Mean nearest-neighbour distance and density of states near the Fermi level of crystals that contain boron

Listed here are 9 crystals that contain boron and their mean nearest-neighbour distance and density of states near the Fermi level, each value calculated by CP2K 2026.2 with optB88-vdW.

| crystal | structure | mean nearest-neighbour distance (Å) | DOS within 0.2 eV of the Fermi level (states/eV per atom) |
|---|---|---|---|
| ScB3N4 | Imm2 | 1.527 | 0.164 |
| InB4N5 | R3m | 1.645 | 0.160 |
| RuB2 | Pmmn | 1.933 | 0.225 |
| ZrB2 | P6/mmm | 2.069 | 0.104 |
| WB | WC type | 2.283 | 0.891 |
| TaB | rock salt | 2.297 | 0.185 |
| TaNbB2 | P4/mmm | 2.307 | 0.204 |
| HfB | rock salt | 2.417 | 0.571 |
| Sc3InB | Pm-3m | 2.529 | 1.088 |

Density of states near the Fermi level tends to be higher where mean nearest-neighbour distance is larger. Compare ZrB2 and ScB3N4. ZrB2 has a larger mean nearest-neighbour distance (2.069 Å vs 1.527 Å), but its density of states near the Fermi level is lower: 0.104 states/eV per atom vs 0.164 states/eV per atom.